For 13 crystals that contain scandium, the volume per atom, maximum zone-centre phonon frequency without LO shift, minimum optical phonon frequency and density were calculated with PET-OMat-S, using UPET. The values are given in the table below.

```
crystal      structure  volume per atom (Å³)  max. phonon at Γ, no LO shift (cm⁻¹)  min. optical phonon at Γ (cm⁻¹)  density (g/cm³)
Sc2Ge2Te4S          Cm                 27.78                                 230.6                          -109.81            5.165
ScNbSi2           Amm2                 17.03                                 362.3                            90.66            4.729
ScTi2N        P6_3/mmc                 15.26                                 544.4                            46.47            4.209
Sc2InN3          I-4m2                 15.12                                 603.8                           124.28            4.515
ScNbFe4          P-6m2                 13.59                                 334.0                            92.35            7.359
Y3Sc2InN6           Cm                 13.39                                 590.2                           102.16            5.742
ScNb2GaO8         C222                 13.28                                 881.8                           -90.79            4.464
La2ScVO6        P4/mmm                 12.97                                 758.2                          -135.01            6.014
YSc6N7            R-3m                 11.97                                 623.7                            86.58            4.524
YSc4AlN6          P4mm                 11.77                                 752.7                          -206.35            4.466
Sc7GaN8           R-3m                 11.31                                 644.0                            70.34            4.554
YScAl2N4          P4mm                 11.21                                 791.5                          -237.44            4.514
Sc3Al3In2N8         Cm                 10.85                                 680.5                          -182.86            5.332
```

Sc2Ge2Te4S is found to have the largest volume per atom in the table (27.78 Å³), while Sc3Al3In2N8 has the smallest (10.85 Å³). As a rule, the crystals with the higher maximum zone-centre phonon frequency without LO shift are those with the smaller volume per atom. ScNb2GaO8 and Sc7GaN8 run against this tendency. Although ScNb2GaO8 has the higher maximum zone-centre phonon frequency without LO shift (881.8 cm⁻¹, compared with 644.0 cm⁻¹ for Sc7GaN8), its volume per atom of 13.28 Å³ is larger than the 11.31 Å³ of Sc7GaN8. ScTi2N and ScNbFe4 constitute a further counterexample. The higher maximum zone-centre phonon frequency without LO shift is obtained for ScTi2N, at 544.4 cm⁻¹ compared with 334.0 cm⁻¹ for ScNbFe4. Nevertheless, the volume per atom of ScTi2N (15.26 Å³) is larger than the 13.59 Å³ calculated for ScNbFe4. Averaged over the 8 crystals that contain nitrogen, the volume per atom is 12.61 Å³, and averaged over the others, 16.93 Å³.

A negative entry in the phonon frequency table stands for an imaginary frequency. Where one occurs, the structure is regarded as not stable in this form.